**Table of band gap and ionisation energy, films with (001) faces**

For 13 films with (001) faces, the band gap and ionisation energy were calculated with PBE0@PBE using GPAW 26.7.0. The results are collected in the following table. Structural relaxation was carried out separately, with PBE, before the present calculations.

```
crystal      crystal structure             film  band gap (eV)  ionisation energy (eV)
MgF2(001)               rutile            6.2 Å            9.1                  10.591
SiO2(001)             P4_12_12            7.1 Å            6.2                   9.918
SiGeO4(001)               P2_1            7.1 Å            5.4                   9.906
AlPO4(001)                P2_1            9.0 Å            6.4                   9.543
SrMoO4(001)             I4_1/a            6.1 Å            6.4                   8.704
LaNbO4(001)             I4_1/a            8.8 Å            6.7                   8.489
KF(001)              rock salt            8.1 Å            7.8                   8.183
TaNO(001)               P2_1/c            7.7 Å            3.9                   7.942
SrI2(001)                 Pnma           17.0 Å            4.6                   7.033
TlBr(001)            rock salt           10.2 Å            4.2                   6.515
Ta3N5(001)                Cmcm           10.3 Å            3.0                   5.843
RuTe2(001)                Pa-3            9.7 Å            1.7                   5.687
Si(001)                   Cmcm  6.4 Å, H-capped            2.0                   5.227
```

A higher ionisation energy generally goes together with a larger band gap in this table. Comparing SiO2(001) with KF(001) gives a counterexample. The ionisation energy is higher for SiO2(001) (9.918 eV against 8.183 eV), while the band gap is smaller (6.2 eV against 7.8 eV).